# Computed maximum atomic spin moment and density of states near the Fermi level for a set of point defects in crystals that contain nickel

This step of the workflow collects the maximum atomic spin moment and density of states near the Fermi level of 16 point defects in crystals that contain nickel, each calculated with PBEsol using the unnamed plane-wave code.

```
crystal       crystal structure                                                 defect  max. spin moment of an atom (μB)  DOS within 0.4 eV of the Fermi level (states/eV per atom)
Al3CoNi2                  P-3m1                             Ga-doped, cell of 36 atoms                               0.1                                                        0.6
AlNi3                Cu3Au type                                               11.1% Ge                               0.2                                                        0.9
La3Ni2O6                 I4/mmm                              F-doped, cell of 33 atoms                               0.3                                                        0.3
Th2Ni17                P6_3/mmc            Ni vacancy (10-fold site), cell of 37 atoms                               0.4                                                        1.4
NiPd                       C2/m  Pd vacancy (next to 10 Ni and 2 Pd), cell of 23 atoms                               0.9                                                        1.5
Co2NiMo2                 I4/mmm                             Ga-doped, cell of 25 atoms                               1.0                                                        1.1
CaNi4O8                    R-3m                             Pd-doped, cell of 26 atoms                               1.4                                                        0.5
Co5Ni4                   I4/mmm               far pair of Au dopants, cell of 27 atoms                               1.7                                                        1.1
Co3Ni3Pt2                  Pmmm                                               8.33% Pd                               1.9                                                        1.2
Fe3Ni4                     R-3m                                               8.33% Ga                               2.4                                                        1.1
Fe2Co3Ni3                 P-4m2                             Al-doped, cell of 32 atoms                               2.7                                                        0.9
FeNi4Pd2Pt                 P4mm                             Al-doped, cell of 32 atoms                               3.0                                                        1.1
MnFeCo2Ni4                 Pmm2                                                 25% Cu                               3.0                                                        1.0
MnNi3                Cu3Au type                             Cu-doped, cell of 32 atoms                               3.1                                                        1.1
Mn2Fe2CoNi11               Pmmm                             Cr-doped, cell of 32 atoms                               3.1                                                        1.0
Fe3CoNi4Pd4                Pmm2                                               8.33% Mn                               3.3                                                        0.8
```

Of the crystals in the table, Fe3CoNi4Pd4 with 8.33% Mn has the largest maximum atomic spin moment, at 3.3 μB, and Ga-doped Al3CoNi2 has the smallest, at 0.1 μB. The values in the table do not show any clear tendency linking the maximum atomic spin moment with the density of states near the Fermi level. Among the crystals, 6 contain iron. Their mean maximum atomic spin moment is 2.9 μB, compared with 1.1 μB for the remaining ones.